This table collects calculated minimum optical phonon frequency, mean nearest-neighbour distance, density and formation energy for 17 crystals that contain sulfur. All values come from PBE calculations carried out in the unnamed code.

| crystal | structure | min. optical phonon at Γ (cm⁻¹) | mean nearest-neighbour distance (Å) | density (g/cm³) | formation energy (eV/atom) |
|---|---|---|---|---|---|
| Li2MgSiS4 | Pmn2_1 | 83 | 2.247 | 1.969 | −1.1871 |
| Mg4Se3S | R3m | 43 | 2.543 | 2.930 | −1.2918 |
| LiNbS3 | R3c | 75 | 2.364 | 3.310 | −0.9397 |
| Mg2ZnSe2S | I-4m2 | 69 | 2.487 | 3.433 | −1.1200 |
| VCu3S4 | P-43m | 91 | 2.252 | 3.830 | −0.6215 |
| TiZnCS | R3m | 98 | 2.040 | 3.879 | −0.1537 |
| CdSO4 | Pmn2_1 | 62 | 1.624 | 4.418 | −1.3377 |
| Zn2SeS | R3m | 62 | 2.388 | 4.600 | −0.7531 |
| Cd2PbSe2S | I-4m2 | 25 | 2.690 | 5.426 | −0.5203 |
| MgPbS2 | I4/mcm | −55 | 2.664 | 5.513 | −0.8294 |
| CdHgS2 | R3m | 32 | 2.575 | 5.920 | −0.4036 |
| Cd3Hg2Se2S3 | R3m | 19 | 2.599 | 5.924 | −0.4526 |
| MgZn3Bi2S | P4/mmm | −142 | 2.777 | 5.949 | 0.1115 |
| CdHgTeS | P-4m2 | 16 | 2.677 | 6.280 | −0.3254 |
| CdPbTeS | R3m | 46 | 2.933 | 7.191 | −0.4007 |
| Pb6Te2SeS3 | C2/m | −27 | 3.053 | 7.666 | −0.4901 |
| Pb4Te2SeS | Pmm2 | −75 | 3.086 | 7.740 | −0.4598 |

- The formation energy is highest for MgZn3Bi2S and lowest for CdSO4, the two values being 0.1115 eV/atom and −1.3377 eV/atom.
- On the whole, the density is higher where the formation energy is higher.
- Compared with Pb6Te2SeS3, TiZnCS has the higher formation energy (−0.1537 eV/atom against −0.4901 eV/atom) and yet the lower density (3.879 g/cm³ against 7.666 g/cm³).
- A further exception is found in LiNbS3 and CdSO4. Although the formation energy of LiNbS3 is higher, at −0.9397 eV/atom compared with −1.3377 eV/atom, its density (3.310 g/cm³) is lower than that of CdSO4 (4.418 g/cm³).

As a rule, PBE gives slightly larger volumes than those measured, and hence slightly lower densities. Imaginary frequencies appear in the phonon table as negative values. Any such value means that the structure is unstable in its present form.